Computed elastic constant C33, elastic constant C11, Debye temperature and Poisson's ratio of crystals that contain niobium

For 17 crystals that contain niobium, the table reports the elastic constant C33, elastic constant C11, Debye temperature and Poisson's ratio. These are calculated values: MACE was used with MACE-MPA-0 throughout.

| crystal | C33 (GPa) | C11 (GPa) | elastic Debye temperature (K) | Poisson's ratio |
|---|---|---|---|---|
| TiNb2SiC4 (P3m1) | 179.0 | 234.0 | 432.5 | 0.37 |
| LiTaNbAgO6 (R3) | 179.5 | 180.6 | 394.9 | 0.29 |
| Ba3Nb2SnO9 (P4/mmm) | 243.5 | 247.2 | 456.2 | 0.26 |
| NbBS4 (I4_1/amd) | 276.1 | 133.9 | 396.6 | 0.34 |
| CaNb2PbO6 (P4/mmm) | 293.4 | 306.6 | 393.1 | 0.37 |
| TaNbO4 (P-42_1m) | 349.6 | 307.5 | 450.8 | 0.37 |
| NbMo3 (R-3m) | 376.4 | 418.5 | 425.5 | 0.34 |
| Hf5NbN6 (P-3m1) | 410.6 | 436.6 | 457.8 | 0.31 |
| TaNbGa2O8 (I-4m2) | 421.3 | 411.5 | 495.7 | 0.35 |
| HfTa2Nb2N5 (I4mm) | 452.4 | 503.0 | 458.1 | 0.35 |
| Ta2NbVC2 (P3m1) | 459.7 | 451.3 | 445.0 | 0.31 |
| Nb5VN6 (P-6) | 461.4 | 389.8 | 502.3 | 0.36 |
| Ti2NbN3 (I4/mmm) | 519.0 | 456.4 | 708.6 | 0.28 |
| HfNbCN (P4/mmm) | 560.8 | 556.5 | 577.3 | 0.27 |
| NbAlN2 (R-3m) | 565.4 | 461.3 | 762.3 | 0.26 |
| Nb2WCN2 (P3m1) | 656.7 | 548.7 | 530.5 | 0.34 |
| NbN (WC type) | 798.4 | 658.6 | 701.2 | 0.31 |

The elastic constant C33 ranges from 179.0 GPa for TiNb2SiC4 to 798.4 GPa for NbN. As a general tendency, the elastic constant C33 is higher where the elastic constant C11 is higher. Not every pair follows the trend. Hf5NbN6, whose elastic constant C11 is higher than that of Nb5VN6 (436.6 GPa versus 389.8 GPa), has an elastic constant C33 of 410.6 GPa, which is lower than the 461.4 GPa found for Nb5VN6. A further exception is TiNb2SiC4 compared with NbBS4: TiNb2SiC4 has the higher elastic constant C11 (234.0 GPa against 133.9 GPa), yet its elastic constant C33 of 179.0 GPa is lower than the 276.1 GPa found for NbBS4. Averaged over the 8 crystals that contain nitrogen, the elastic constant C33 is 553.1 GPa. For the remaining crystals the mean is 308.7 GPa.